Computed formation energy and mean nearest-neighbour distance of crystals of space group P2_13

The table below lists formation energy and mean nearest-neighbour distance for 7 crystals of space group P2_13. These are calculated values, obtained with r2SCAN using VASP.

```
crystal,formation energy (eV/atom),mean nearest-neighbour distance (Å)
OsSi,-0.38,2.38
NiSbS,-0.36,2.43
PdAsSe,-0.39,2.46
BeAu,-0.14,2.50
CaPt,-0.75,2.93
PdSbSe,-0.45,2.65
PdBiSe,-0.40,2.68
```

BeAu has the highest formation energy, at −0.14 eV/atom, while CaPt has the lowest, at −0.75 eV/atom. Crystals with a higher formation energy tend to have a smaller mean nearest-neighbour distance, though this is a tendency rather than a strict rule. The trend does not hold everywhere. BeAu has a higher formation energy than OsSi (−0.14 eV/atom vs. −0.38 eV/atom), and still its mean nearest-neighbour distance (2.50 Å) is larger than that of OsSi (2.38 Å). In PdAsSe −0.39 eV/atom, PdSbSe −0.45 eV/atom, PdBiSe −0.40 eV/atom, where only one element moves down its group, the formation energy goes up at some steps and down at others.